This table holds 9 point defects in crystals that contain germanium. Its columns give the outward shift of the neighbours, density of states near the Fermi level and maximum shift of a host atom. All values came from GFN1-xTB calculations in tblite 0.8.0.

| crystal | crystal structure | defect | mean outward shift of neighbours (Å) | DOS within 0.4 eV of the Fermi level (states/eV per atom) | max. shift of a host atom (Å) |
|---|---|---|---|---|---|
| Ge | R-3 | Ge vacancy (site 1 of 2), cell of 31 atoms | 0.13 | 0.309 | 0.77 |
| Ge9Sn | R3m | Ge vacancy (site 4 of 9), cell of 29 atoms | -0.07 | 0.304 | 0.09 |
| Si4Ge11C | Pm | Si vacancy (site 1 of 4), cell of 31 atoms | -0.10 | 0.297 | 0.13 |
| Si4Ge3Sn | P3m1 | Si vacancy (next to 4 Ge), cell of 31 atoms | -0.08 | 0.268 | 0.12 |
| Si3Ge2SnC2 | P3m1 | Ge vacancy (site 1 of 2), cell of 31 atoms | -0.56 | 0.207 | 0.64 |
| Si2GeC | P3m1 | C vacancy, +2% biaxial strain in the (0001) plane, cell of 35 atoms | -0.27 | 0.195 | 1.34 |
| Si3Ge3SnC | P3m1 | C-on-Si antisite (site 1 of 3), cell of 32 atoms | -0.24 | 0.184 | 0.26 |
| Si4Ge3C | P-43m | C-on-Ge antisite, cell of 32 atoms | -0.38 | 0.135 | 0.38 |
| Ge3C | P-4m2 | C-on-Ge antisite (next to 4 Ge), cell of 32 atoms | -0.30 | 0.069 | 0.30 |

A larger outward shift of the neighbours generally went with a higher density of states near the Fermi level. This was a tendency, not a strict rule. An exception appeared with the C-on-Si antisite in Si3Ge3SnC. Its outward shift of the neighbours of -0.24 Å exceeded the -0.56 Å of the Ge vacancy in Si3Ge2SnC2. Its density of states near the Fermi level of 0.184 states/eV per atom was nonetheless lower than that of the Ge vacancy in Si3Ge2SnC2, which was 0.207 states/eV per atom.

The highest density of states near the Fermi level belonged to the Ge vacancy in Ge. It came to 0.309 states/eV per atom. The lowest belonged to the C-on-Ge antisite in Ge3C, at 0.069 states/eV per atom. The mean density of states near the Fermi level was 0.181 states/eV per atom for the 6 crystals that contain carbon. It was 0.294 states/eV per atom for all other crystals.